Crystals of space group I-4m2: mean nearest-neighbour distance and density of states near the Fermi level

Listed below are the mean nearest-neighbour distance and density of states near the Fermi level of 13 crystals of space group I-4m2. All values were obtained from calculations with PBEsol in the unnamed code.

| crystal | mean nearest-neighbour distance (Å) | DOS within 0.2 eV of the Fermi level (states/eV per atom) |
|---|---|---|
| VCoB2 | 1.958 | 0.496 |
| TiNbO4 | 1.988 | 0.583 |
| Si2GeSnC2 | 2.072 | 0.185 |
| ZrHfTi2N4 | 2.160 | 0.385 |
| Hf2NbMoN4 | 2.198 | 0.526 |
| TiGe | 2.537 | 0.378 |
| WMoGe | 2.547 | 0.728 |
| RbCuAgBr4 | 2.595 | 0.186 |
| GaGe | 2.632 | 0.440 |
| ThGaSi | 2.648 | 0.693 |
| GeSn | 2.830 | 0.430 |
| BaMgIn3 | 3.040 | 0.326 |
| SnSb | 3.074 | 0.520 |

Within this table, the density of states near the Fermi level gives no clear indication of the mean nearest-neighbour distance. For Hf2NbMoN4 and SnSb, the density of states near the Fermi level is almost equal (0.526 states/eV per atom and 0.520 states/eV per atom), while the mean nearest-neighbour distance is clearly not (2.198 Å and 3.074 Å).